The values in this table are calculated minimum direct gaps for 9 crystals of three elements, obtained with PBE as implemented in GPAW. Structures used here come from an earlier relaxation with PBEsol. The column of mean atomic mass is derived from the formula alone and involves no calculation.

```
crystal,minimum direct gap (eV),mean atomic mass (u)
Li4GeO4 (Cmcm),4.356,18
ScAl3N4 (C2/m),2.840,23
Ti2GeO6 (C2),3.785,29
Al2AsN (Cm),1.700,36
BaTiO3 (cubic perovskite),1.946,47
TaSbO5 (P2/m),1.615,55
Sb4N3F3 (C2/m),0.338,59
Sr2PbO4 (Pbam),1.759,64
GaIn3P4 (P3m1),0.564,67
```

Li4GeO4 has the largest minimum direct gap, 4.356 eV, while Sb4N3F3 has the smallest, 0.338 eV. Crystals with a higher mean atomic mass mostly have a smaller minimum direct gap. The tendency does not hold for Sr2PbO4 and TaSbO5. Although the mean atomic mass of Sr2PbO4, 64 u, is higher than that of TaSbO5, 55 u, its minimum direct gap of 1.759 eV is larger than the 1.615 eV of TaSbO5. Splitting the table gives a mean minimum direct gap of 2.692 eV for the 5 crystals that contain oxygen and 1.361 eV for all others.